Lattice parameter c and formation energy computed for crystals of space group Pmm2 that contain selenium

Below are calculated values of the lattice parameter c and formation energy for 7 crystals of space group Pmm2 that contain selenium, obtained with PBEsol in CP2K. The column of mean atomic masses is derived from the formulas, not from the calculations.

| crystal | mean atomic mass (u) | c (Å) | formation energy (eV/atom) |
|---|---|---|---|
| Ru2AsSe | 89.01 | 6.5145 | 0.1581 |
| ZrHfSe2O2 | 76.61 | 7.5918 | -2.2267 |
| SnPb3TeSe2S | 132.24 | 8.7170 | -0.5110 |
| CsGaTeSe | 102.30 | 8.6515 | -0.5647 |
| CsBiTeSe | 137.12 | 8.7311 | -0.4004 |
| Ge3SnTeSe2S | 81.78 | 8.3838 | -0.2898 |
| CsScTeSe | 96.11 | 8.4583 | -1.1506 |

As a rule, though not in every case, the crystals with a larger lattice parameter c are also those with a higher mean atomic mass. ZrHfSe2O2 and Ru2AsSe run against this tendency. Although the lattice parameter c of ZrHfSe2O2 is larger, 7.5918 Å as against 6.5145 Å, its mean atomic mass (76.61 u) is lower than that of Ru2AsSe (89.01 u). The 3 crystals that contain caesium have a mean lattice parameter c of 8.6136 Å, compared with 7.8018 Å for the others.